# Results of a calculation of layer spacing and energy above the bulk for sheets that contain tellurium

We calculated the layer spacing and energy above the bulk of 21 sheets that contain tellurium with MACE-MPA-0+D3(BJ) as implemented in MACE 0.3.16, and the table that follows reports the values obtained.

| crystal | form | layer spacing (Å) | energy above the bulk (J/m²) |
|---|---|---|---|
| VReTeS3 | 2 layers | 6.283 | 0.572 |
| WTeSe | 4 layers | 6.571 | 0.687 |
| MoTeSe | 3 layers | 6.653 | 0.617 |
| WTeS | 4 layers | 6.653 | 0.711 |
| CaAsTe3 | 3 layers | 7.142 | 0.419 |
| GaTe | 2 layers | 7.258 | 0.336 |
| Al2GaTe3 | 2 layers | 7.654 | 0.275 |
| Ga4TeSeS2 | 2 layers | 7.986 | 0.325 |
| CdPbTe2 | 2 layers | 8.022 | 0.357 |
| ZnSnTe2 | 3 layers | 8.069 | 0.379 |
| In8Te2Se5S | 2 layers | 8.636 | 0.297 |
| InTe | 3 layers | 8.883 | 0.288 |
| ScBiTeSe2 | 3 layers | 9.637 | 0.502 |
| BiSb3Te4Se2 | 2 layers | 9.886 | 0.437 |
| Bi4Te4SeS | 2 layers | 10.038 | 0.426 |
| Sc2Te3 | 3 layers | 10.043 | 0.407 |
| Bi2Te2Se | 2 layers | 10.093 | 0.435 |
| InBi4SbTe9 | 2 layers | 10.110 | 0.483 |
| Bi3SbTe5Se | 2 layers | 10.113 | 0.448 |
| Bi4Sb2Te9 | 2 layers | 10.155 | 0.484 |
| Bi2Te3 | 2 layers | 10.236 | 0.483 |

The layer spacing of Bi2Te3, 10.236 Å, is the largest in the set, whereas that of VReTeS3, 6.283 Å, is the smallest. Sorting the crystals by layer spacing does not bring their energy above the bulk into any recognizable order.